### Table of volume per atom and density for elemental crystals

In this experiment the volume per atom and density of 16 elemental crystals were computed with PBE, and VASP 6.6.1 was used for all runs. The table collects the results.

| crystal | volume per atom (Å³) | density (g/cm³) |
|---|---|---|
| Cs (P1) | 118.16 | 1.87 |
| Te (P1) | 46.38 | 4.57 |
| Sm (fcc) | 38.17 | 6.54 |
| Bi (P-1) | 36.99 | 9.38 |
| Sb (Cmme) | 29.74 | 6.80 |
| Te (Pm-3n) | 29.13 | 7.27 |
| Hf (I4/mmm) | 22.45 | 13.20 |
| Li (P4_132) | 22.10 | 0.52 |
| Au (I4_1/amd) | 19.70 | 16.60 |
| Si (Pccn) | 18.59 | 2.51 |
| Si (P2_1/c) | 17.59 | 2.65 |
| Ni (diamond) | 16.57 | 5.88 |
| Zn (P2_13) | 15.22 | 7.13 |
| Ni (Ia-3) | 14.08 | 6.92 |
| C (P23) | 7.35 | 2.71 |
| C (I-43d) | 6.79 | 2.94 |

- No crystal here exceeds Au in density, which reaches 16.60 g/cm³, and none falls below Li, which comes to 0.52 g/cm³.
- The volume per atom and the density show no clear relation in this table.
- The density of a crystal follows from two numbers: the mean atomic mass in u and the volume per atom in Å³. Their ratio, multiplied by 1.6605, is the density in g/cm³.
- With a volume per atom of 22.45 Å³ for Hf and 22.10 Å³ for Li, the two crystals are almost alike in this respect, yet their density differs markedly, 13.20 g/cm³ compared with 0.52 g/cm³.